## Table of bulk modulus, Young's modulus, formation energy and mean nearest-neighbour distance for crystals of three elements

MACE was used with MACE-MPA-0 for all entries. The table holds bulk modulus, Young's modulus, formation energy and mean nearest-neighbour distance. It covers 11 crystals of three elements.

\begin{tabular}{lrrrrr}
\hline
crystal & structure & bulk modulus (GPa) & Young's modulus (GPa) & formation energy (eV/atom) & mean nearest-neighbour distance (Å) \\
\hline
LiGaSe2 & Ibam & 17 & 24 & -0.859 & 2.52 \\
Sr3GaO & Pm-3m & 37 & 64 & -1.275 & 2.78 \\
Hg4SeS3 & P3m1 & 45 & 38 & -0.152 & 2.61 \\
Ga3AlAs4 & P-43m & 69 & 87 & -0.387 & 2.48 \\
AlAuS2 & R-3m & 82 & 83 & -0.714 & 2.36 \\
Al2Cu3Ag3 & R-3m & 109 & 66 & -0.048 & 2.62 \\
Mn3Zn2Al & P4/mmm & 120 & 168 & -0.089 & 2.62 \\
B4AsP3 & P-43m & 174 & 253 & -0.310 & 1.98 \\
Y2Sc5N7 & Immm & 184 & 345 & -1.848 & 2.28 \\
Fe3Co3Pt2 & Pmmm & 197 & 217 & -0.104 & 2.60 \\
Fe3CoB4 & Pmn2\_1 & 257 & 396 & -0.382 & 1.96 \\
\hline
\end{tabular}

The top value of the Young's modulus belongs to Fe3CoB4: 396 GPa. The bottom value belongs to LiGaSe2: 24 GPa. A higher bulk modulus mostly goes with a higher Young's modulus. The link is not strict. An exception is Al2Cu3Ag3 compared with Ga3AlAs4. Its bulk modulus is higher: 109 GPa versus 69 GPa. Its Young's modulus is lower: 66 GPa versus 87 GPa. Consider the crystals that contain gallium. There are 3 of them. On average their Young's modulus is 58 GPa, against 196 GPa for the others.